Comparing ionisation energy, mean nearest-neighbour distance and minimum direct gap in films with (100) faces

Each row is one of 13 films with (100) faces, with its ionisation energy, mean nearest-neighbour distance and minimum direct gap as calculated with PBE in GPAW.

| crystal | crystal structure | film | ionisation energy (eV) | mean nearest-neighbour distance (Å) | minimum direct gap (eV) |
|---|---|---|---|---|---|
| Si3GeC2(100) | C2 | 10.2 Å | 4.81 | 1.97 | 0.2 |
| Ca2As(100) | I4/mmm | 4.6 Å | 2.52 | 2.95 | 0.5 |
| Si2C(100) | Imm2 | 9.7 Å | 5.36 | 1.95 | 0.8 |
| As2Te3(100) | C2/m | 7.0 Å | 4.82 | 2.74 | 0.8 |
| BaZnPF(100) | P4/nmm | 8.3 Å | 3.78 | 2.48 | 1.2 |
| In2SbAs(100) | Pmn2_1 | 4.5 Å | 4.97 | 2.68 | 1.4 |
| In2AsN(100) | Pmn2_1 | 3.9 Å | 5.09 | 2.20 | 1.5 |
| Zr3Ti2O10(100) | – | 9 Å, Ti at the surface | 5.99 | 1.97 | 1.7 |
| CsRbGa2S4(100) | C2 | 14.1 Å | 5.01 | 2.58 | 2.7 |
| ZrTiO4(100) | I-4m2 | 5.9 Å | 6.63 | 1.91 | 2.8 |
| Sr2ZrTiO6(100) | I4/m | 8.5 Å | 5.95 | 2.06 | 2.9 |
| SiGeN2O(100) | P2_1 | 14.5 Å | 6.78 | 1.71 | 2.9 |
| CaCdF4(100) | Pmmn | 5.8 Å | 6.76 | 2.31 | 3.7 |

If we look down the mean nearest-neighbour distance column, Ca2As(100) has the largest mean nearest-neighbour distance, 2.95 Å, while SiGeN2O(100) has the smallest mean nearest-neighbour distance, 1.71 Å. On the whole, ionisation energy and mean nearest-neighbour distance pull in opposite directions, in the sense that crystals whose ionisation energy is higher mostly have a smaller mean nearest-neighbour distance. Not every pair fits. With 6.76 eV, CaCdF4(100) has a higher ionisation energy than Si2C(100) (5.36 eV), and still its mean nearest-neighbour distance of 2.31 Å is larger than that of Si2C(100), 1.95 Å. If you put CsRbGa2S4(100) next to Si3GeC2(100), you see the tendency fail again. The ionisation energy of CsRbGa2S4(100) is higher (5.01 eV against 4.81 eV), but its mean nearest-neighbour distance (2.58 Å) is larger than that of Si3GeC2(100) (1.97 Å). Similar ionisation energy doesn't mean similar mean nearest-neighbour distance, as Si3GeC2(100) (4.81 eV) and As2Te3(100) (4.82 eV) show with a mean nearest-neighbour distance of 1.97 Å and 2.74 Å respectively.